The table below lists the defect formation energy and gap between filled and empty levels of 10 silicon interstitials, which I calculated with PBEsol in Quantum ESPRESSO 7.5.

<table>
<tr><th>crystal</th><th>crystal structure</th><th>defect</th><th>defect formation energy (eV)</th><th>gap between filled and empty levels (eV)</th></tr>
<tr><td>SiC</td><td>P3m1</td><td>Si interstitial, cell of 41 atoms</td><td>9.00</td><td>0.000</td></tr>
<tr><td>Mg2SiSnN4</td><td>I-4</td><td>Si interstitial, cell of 33 atoms</td><td>4.40</td><td>0.919</td></tr>
<tr><td>SiGe7</td><td>Cmm2</td><td>Si interstitial, −1% biaxial strain in the (110) plane, cell of 33 atoms</td><td>3.58</td><td>0.000</td></tr>
<tr><td>Si3Ge</td><td>C2/m</td><td>Si interstitial, cell of 33 atoms</td><td>3.33</td><td>0.000</td></tr>
<tr><td>Si4Ge5Sn</td><td>I-4m2</td><td>Si interstitial, cell of 31 atoms</td><td>3.22</td><td>0.000</td></tr>
<tr><td>Si5Ge2</td><td>Imm2</td><td>Si interstitial, cell of 29 atoms</td><td>3.16</td><td>0.000</td></tr>
<tr><td>HfSi3O8</td><td>C2</td><td>Si interstitial, cell of 25 atoms</td><td>3.13</td><td>2.153</td></tr>
<tr><td>Si2GeO6</td><td>C2</td><td>Si interstitial, cell of 37 atoms</td><td>1.90</td><td>2.274</td></tr>
<tr><td>Zn4SiGeO8</td><td>I-4</td><td>Si interstitial, cell of 29 atoms</td><td>1.82</td><td>2.131</td></tr>
<tr><td>Si3GeO8</td><td>C2</td><td>Si interstitial, cell of 25 atoms</td><td>1.73</td><td>2.502</td></tr>
</table>

A close match in defect formation energy does not mean a close match in gap between filled and empty levels. The Si interstitial in Si5Ge2 (3.16 eV) and the Si interstitial in HfSi3O8 (3.13 eV) show this, with gaps between filled and empty levels of 0.000 eV and 2.153 eV. Sorting the table by defect formation energy puts most crystals in roughly the reverse order by gap between filled and empty levels, so a higher defect formation energy usually means a smaller gap between filled and empty levels. One exception is the Si interstitial in Mg2SiSnN4: its defect formation energy is higher than that of the Si interstitial in Si4Ge5Sn (4.40 eV against 3.22 eV), yet its gap between filled and empty levels is larger (0.919 eV against 0.000 eV). The defect energies apply to neutral defects and to atoms exchanged with the pure elements.